Computed volume per atom, band gap and maximum atomic spin moment of crystals of space group I4_1/amd that contain oxygen

Here we turn to 9 crystals of space group I4_1/amd that contain oxygen. Their volume per atom, band gap and maximum atomic spin moment, as listed in the table, come from calculations with PBEsol performed in VASP. The mean atomic mass is not a calculated result. It follows directly from the chemical formula.

| crystal | mean atomic mass (u) | volume per atom (Å³) | band gap (eV) | max. spin moment of an atom (μB) |
|---|---|---|---|---|
| GdNbO4 | 52.4 | 14.8 | 3.60 | 6.8 |
| LiGdO2 | 49.0 | 13.3 | 3.03 | 6.8 |
| DyVO4 | 46.2 | 13.2 | 0.00 | 4.9 |
| Mn3O4 | 32.7 | 11.1 | 0.00 | 4.3 |
| Fe2PO5 | 27.8 | 11.1 | 0.00 | 3.7 |
| Fe2SbO5 | 39.2 | 13.4 | 0.00 | 3.7 |
| NaCr2O4 | 27.3 | 10.7 | 0.00 | 2.3 |
| PrO2 | 57.6 | 17.3 | 0.00 | 1.1 |
| VO2 | 27.6 | 10.6 | 0.00 | 1.0 |

A higher mean atomic mass generally goes along with a larger volume per atom in this table. A comparison of LiGdO2 with Fe2SbO5 runs the other way. With 49.0 u against 39.2 u, the mean atomic mass of LiGdO2 is higher, while its volume per atom, 13.3 Å³ against 13.4 Å³, is smaller. The volume per atom ranges from 10.6 Å³ for VO2 to 17.3 Å³ for PrO2.

Calculations with PBEsol tend to give band gaps smaller than the measured ones.